### Calculated density of states near the Fermi level and maximum atomic spin moment: manganese-doped crystals

Here you find 17 manganese-doped crystals. For each of them, the density of states near the Fermi level and maximum atomic spin moment were calculated with r2SCAN in the unnamed plane-wave code, and the table shows the results.

```
crystal	crystal structure	defect	DOS within 0.4 eV of the Fermi level (states/eV per atom)	max. spin moment of an atom (μB)
TiAu2	I4/mmm	Mn-doped, cell of 27 atoms	0.500	4.37
Mg2Pt	I4/mcm	Mn-doped, cell of 24 atoms	0.298	4.31
FePt3	P4/mmm	Mn-doped, cell of 32 atoms	0.701	4.23
Mg2Sc6O	Fm-3m	Mn-doped, cell of 36 atoms	0.943	4.19
TiTaO4	I4_1md	Mn-doped, cell of 36 atoms	0.201	4.04
Sr2TiNbO6	P4/mmm	Mn-doped, cell of 40 atoms	0.180	4.01
TiAlCu2	Heusler	Mn-doped, cell of 32 atoms	0.371	3.97
Pt2WMo	Pmm2	Mn-doped, cell of 32 atoms	0.568	3.81
Ti2Rh	I4/mmm	Mn-doped, cell of 27 atoms	0.600	3.74
InNi3	Cu3Au type	Mn-doped, cell of 32 atoms	0.740	3.74
MoN	P6_3/mmc	Mn-doped, −0.8% biaxial strain in the (0001) plane, cell of 32 atoms	0.365	3.38
Ti2NbAl9	C2/m	Mn-doped, cell of 36 atoms	0.326	3.09
GaFe3	Cu3Au type	Mn-doped, cell of 32 atoms	0.489	3.05
Ti8C5	R-3m	Mn-doped, cell of 26 atoms	0.463	3.05
GaNi	CsCl type	Mn-doped, cell of 32 atoms	0.459	3.01
TiNbSi4	F222	Mn-doped, cell of 36 atoms	0.284	2.83
NiMoP2	P6_3/mmc	Mn-doped, cell of 32 atoms	0.320	2.59
```

Of all crystals in the table, Mn-doped Mg2Sc6O has the highest density of states near the Fermi level (0.943 states/eV per atom), and Mn-doped Sr2TiNbO6 has the lowest density of states near the Fermi level (0.180 states/eV per atom). The maximum atomic spin moment does not follow the density of states near the Fermi level in any clear way here. The 3 crystals that contain niobium have a mean density of states near the Fermi level of 0.263 states/eV per atom, the others one of 0.501 states/eV per atom.